## Crystals that contain arsenic and their maximum zone-centre phonon frequency without LO shift, mean nearest-neighbour distance and minimum optical phonon frequency

Below are 9 crystals that contain arsenic. The columns give their maximum zone-centre phonon frequency without LO shift, mean nearest-neighbour distance and minimum optical phonon frequency. These values come from MACE-MPA-0 calculations in MACE.

```
crystal	structure	max. phonon at Γ, no LO shift (cm⁻¹)	mean nearest-neighbour distance (Å)	min. optical phonon at Γ (cm⁻¹)
Na3As	Fm-3m	180.2	3.08	94.32
InBiSbAs	R3m	121.5	2.98	50.60
Sr2Pb2As3Cl3	Cm	197.4	2.87	25.57
In3As2P	Pmm2	310.9	2.63	38.70
Nb2AsP	Imm2	290.2	2.55	125.43
Al2Ga3Sb2As3	R3m	336.9	2.52	37.68
GaNi2As	Pmn2_1	233.6	2.39	79.92
In3AsPN	Pm	450.8	2.38	46.08
Al2GaAsN2	Imm2	559.7	2.03	125.72
```

Na3As has the largest mean nearest-neighbour distance in the table, at 3.08 Å. Al2GaAsN2 has the smallest, at 2.03 Å. The mean nearest-neighbour distance mostly falls as the maximum zone-centre phonon frequency without LO shift grows. A few crystals may break this pattern. In3As2P and GaNi2As go against this tendency. In3As2P has the higher maximum zone-centre phonon frequency without LO shift, 310.9 cm⁻¹ against 233.6 cm⁻¹. Yet its mean nearest-neighbour distance is larger, 2.63 Å against 2.39 Å.